For 9 crystals of three elements, I calculated the degree of spin polarisation near the Fermi level and maximum atomic spin moment with vdW-DF-C09 in SIESTA. The results are in the table below. For the structures themselves, I relied on an earlier relaxation with PBE.

| crystal | degree of spin polarisation (%) | max. spin moment of an atom (μB) |
|---|---|---|
| Fe2Co2Ni (C2/m) | 61.3 | 2.6 |
| MgMnGe (P4/nmm) | 25.3 | 2.2 |
| Co2Cu4Ag (C2/m) | 64.5 | 1.6 |
| NbVO4 (Cmmm) | 83.8 | 1.6 |
| FeNiB2 (I-4m2) | 45.2 | 1.1 |
| AlCoNi (half-Heusler) | 65.8 | 0.7 |
| Rb2IrF6 (P-3m1) | 98.4 | 0.7 |
| Mg3CuO4 (C2/m) | 96.7 | 0.6 |
| VNiSi (P-62m) | 19.6 | 0.5 |

In this table, the maximum atomic spin moment and the degree of spin polarisation near the Fermi level do not appear to be related in any clear way. The largest maximum atomic spin moment belongs to Fe2Co2Ni (2.6 μB), and the smallest maximum atomic spin moment to VNiSi (0.5 μB).